**Calculated effective electron mass and band gap of crystals that contain cadmium**

Here we look at 10 crystals that contain cadmium. Their effective electron mass and band gap, as listed below, are results of calculations with r2SCAN, performed in VASP. These calculations start from crystal structures that had been relaxed with PBEsol. Unlike the other columns, the mean atomic mass does not come from the calculations but from the formula of each crystal.

\begin{tabular}{lrrr}
\hline
crystal & mean atomic mass (u) & electron mass (mₑ) & band gap (eV) \\
\hline
Cd2HgTe2Se (P3m1) & 126.60 & 0.04 & 0.322 \\
MgCd3O4 (P3m1) & 53.19 & 0.14 & 0.504 \\
BaCdSbF (P4/nmm) & 97.62 & 0.20 & 0.551 \\
Cd4Te2SeS (Pm) & 101.98 & 0.11 & 0.606 \\
Mg2ZnCdO4 (P4/mmm) & 36.30 & 0.24 & 0.866 \\
Mg2ZnCdSO3 (Pm) & 38.31 & 0.27 & 1.225 \\
In2CdSe4 (I-4) & 93.99 & 0.14 & 1.392 \\
ZnCdGe4O10 (Amm2) & 39.27 & 0.23 & 1.526 \\
MgAl4CdS8 (F-43m) & 35.79 & 0.42 & 2.986 \\
Mg2CdPbF8 (I4/mmm) & 43.35 & 1.89 & 4.318 \\
\hline
\end{tabular}

Of the crystals in the table, Mg2CdPbF8 has the largest band gap, 4.318 eV, and Cd2HgTe2Se has the smallest, 0.322 eV. The table suggests a connection between band gap and effective electron mass. Crystals with a larger band gap usually show a larger effective electron mass as well. Not every crystal fits this picture. For In2CdSe4 the band gap is 1.392 eV, which is larger than the 0.866 eV of Mg2ZnCdO4, but for Mg2ZnCdO4 the effective electron mass is 0.24 mₑ, and that of In2CdSe4, 0.14 mₑ, is smaller. A further exception concerns ZnCdGe4O10 and Mg2ZnCdSO3: ZnCdGe4O10 has the larger band gap (1.526 eV against 1.225 eV), yet its effective electron mass is smaller than that of Mg2ZnCdSO3 (0.23 mₑ against 0.27 mₑ). Averaged over the 5 crystals that contain magnesium, the band gap comes to 1.980 eV, compared with 0.879 eV for the others.